# Tabulated density of states near the Fermi level and work function for films that contain copper

Collected below are the density of states near the Fermi level and work function of 12 films that contain copper, obtained from r2SCAN calculations carried out with VASP 6.6.1. Relaxation of the crystal structures had been carried out with PBE before the present calculations.

| crystal | crystal structure | film | DOS within 0.2 eV of the Fermi level (states/eV per atom) | work function (eV) |
|---|---|---|---|---|
| LaCuSbO(100) | P4/nmm | 8.2 Å | 0.333 | 2.902 |
| TiCu(100) | P4/nmm | 9.4 Å | 0.799 | 3.598 |
| Hf2Cu(001) | I4/mmm | 22.3 Å | 1.080 | 3.792 |
| SrCu2Sb2(100) | P4/nmm | 4.6 Å | 0.394 | 4.000 |
| ScInCu2(110) | Heusler | 9.1 Å | 0.556 | 4.108 |
| LaCu2Sn2(100) | P4/nmm | 9.0 Å | 0.506 | 4.116 |
| Cu5W(10-10) | P6_322 | 11.7 Å | 0.770 | 4.226 |
| Al4CuPt(110) | Cmme | 6.7 Å | 0.440 | 4.498 |
| CuAg2Sn(100) | Pmn2_1 | 9.5 Å | 0.238 | 4.504 |
| Al2CoCuRu2(100) | Cmmm | 4.1 Å | 0.735 | 4.530 |
| CuPt(10-10) | R-3m | 5.5 Å | 0.783 | 5.097 |
| CuF2(001) | P2_1/c | 4.7 Å | 0.908 | 7.695 |

Ordering the crystals by work function does not bring any clear order into their values of density of states near the Fermi level.